# Worked example: bulk modulus, volume per atom, formation energy and Young's modulus of crystals that contain cadmium

The following table contains calculated values of bulk modulus, volume per atom, formation energy and Young's modulus for 6 crystals that contain cadmium. The calculations were carried out in MACE 0.3.16 with MACE-MPA-0.

```json
[
  {"crystal": "MgZnCd2Se4", "structure": "I-4", "bulk modulus (GPa)": 44, "volume per atom (Å³)": 27.67, "formation energy (eV/atom)": -0.807, "Young's modulus (GPa)": 44},
  {"crystal": "GdCdHg", "structure": "P6_3/mmc", "bulk modulus (GPa)": 56, "volume per atom (Å³)": 25.04, "formation energy (eV/atom)": -0.401, "Young's modulus (GPa)": 78},
  {"crystal": "CdAgAsO4", "structure": "Cmcm", "bulk modulus (GPa)": 89, "volume per atom (Å³)": 14.23, "formation energy (eV/atom)": -1.139, "Young's modulus (GPa)": 69},
  {"crystal": "Ti3Cd2Ni3Si", "structure": "Amm2", "bulk modulus (GPa)": 118, "volume per atom (Å³)": 14.91, "formation energy (eV/atom)": -0.309, "Young's modulus (GPa)": 100},
  {"crystal": "Mg8ZnCdO10", "structure": "P2/m", "bulk modulus (GPa)": 148, "volume per atom (Å³)": 10.11, "formation energy (eV/atom)": -2.500, "Young's modulus (GPa)": 220},
  {"crystal": "CdNi3C", "structure": "Pm-3m", "bulk modulus (GPa)": 174, "volume per atom (Å³)": 11.47, "formation energy (eV/atom)": 0.033, "Young's modulus (GPa)": 171}
]
```

- Of all crystals in the table, MgZnCd2Se4 has the largest volume per atom, 27.67 Å³, while Mg8ZnCdO10 has the smallest volume per atom, 10.11 Å³.
- As a rule, crystals with a higher bulk modulus are seen to have a smaller volume per atom, although there are exceptions.
- An exception to this tendency is formed by Ti3Cd2Ni3Si and CdAgAsO4. The bulk modulus of Ti3Cd2Ni3Si is higher (118 GPa against 89 GPa), yet its volume per atom (14.91 Å³) is larger than that of CdAgAsO4 (14.23 Å³).